For 7 crystals of space group P-4m2 that contain nickel, the table gives the net spin moment per atom and lattice parameter a as calculated with PBE in the unnamed plane-wave code. Only the mean atomic mass comes from the formula. It is not an outcome of the calculations.

| crystal | net moment per atom (μB) | mean atomic mass (u) | a (Å) |
|---|---|---|---|
| MnFe3CoNi3 | 1.7 | 57.19 | 3.533 |
| Mn3FeNi3Pt | 1.9 | 73.98 | 3.644 |
| FeCo3Ni3Pt | 1.3 | 75.48 | 3.636 |
| FeNi3PtRu3 | 0.3 | 91.28 | 3.732 |
| FeNi3Pd3Pt | 0.8 | 93.28 | 3.786 |
| MnCoNi3Pt3 | 1.1 | 109.40 | 3.737 |
| FeNi3PtIr3 | 0.4 | 125.46 | 3.767 |

With 3.786 Å, FeNi3Pd3Pt has the largest lattice parameter a of all, while the lattice parameter a of MnFe3CoNi3, 3.533 Å, is the smallest in the table. On the whole, a larger lattice parameter a goes with a higher mean atomic mass. Mn3FeNi3Pt and FeCo3Ni3Pt go against this tendency: Mn3FeNi3Pt has the larger lattice parameter a of the two (3.644 Å against 3.636 Å), yet its mean atomic mass, 73.98 u, is lower than that of FeCo3Ni3Pt, 75.48 u. The mean lattice parameter a is 3.635 Å for the 3 crystals that contain cobalt and 3.732 Å for the others.